Computed Fermi velocity and density of states near the Fermi level of selected crystals that contain palladium

We computed the Fermi velocity and density of states near the Fermi level of 12 crystals that contain palladium with WC in FLEUR MaX-R8.1. The values are listed below. We did not relax the structures again. They had already been relaxed with PBEsol. No calculation is needed for the mean atomic mass, which follows from the formula.

| crystal | mean atomic mass (u) | mean Fermi velocity (×10⁵ m/s) | DOS within 0.2 eV of the Fermi level (states/eV per atom) |
|---|---|---|---|
| Hf2ZnPd (Heusler) | 132.19 | 3.1 | 1.240 |
| Fe3Pd (Cu3Au type) | 68.49 | 3.2 | 1.114 |
| YPd3 (Cu3Au type) | 102.04 | 4.1 | 0.569 |
| Fe2PdPt (Pmmm) | 103.30 | 4.5 | 0.633 |
| HfAlPd2 (Heusler) | 104.58 | 4.7 | 0.583 |
| LuPd2Sn (Heusler) | 126.63 | 5.7 | 0.439 |
| Pd2SiGe (P4/mmm) | 78.39 | 6.6 | 0.480 |
| LaPd3 (Cu3Au type) | 114.54 | 7.3 | 0.245 |
| LuPd (CsCl type) | 140.69 | 8.0 | 0.537 |
| AuPdSnSb (P3m1) | 135.97 | 8.7 | 0.389 |
| AlPd (CsCl type) | 66.70 | 9.9 | 0.315 |
| LiAl2Pd (Heusler) | 41.83 | 10.7 | 0.223 |

Looking down the table, one sees that the Fermi velocity mostly runs opposite to the density of states near the Fermi level: crystals with a higher density of states near the Fermi level usually have a lower Fermi velocity. A comparison of LuPd with LuPd2Sn runs against this tendency: LuPd has a higher density of states near the Fermi level (0.537 states/eV per atom against 0.439 states/eV per atom), and yet its Fermi velocity, 8.0 ×10⁵ m/s, is higher than the 5.7 ×10⁵ m/s of LuPd2Sn. Here, too, the tendency does not hold for AuPdSnSb compared with LaPd3. With 0.389 states/eV per atom, AuPdSnSb has the higher density of states near the Fermi level of the two (against 0.245 states/eV per atom for LaPd3), but its Fermi velocity, 8.7 ×10⁵ m/s, is higher than that of LaPd3, 7.3 ×10⁵ m/s. The density of states near the Fermi level is highest for Hf2ZnPd (1.240 states/eV per atom) and lowest for LiAl2Pd (0.223 states/eV per atom).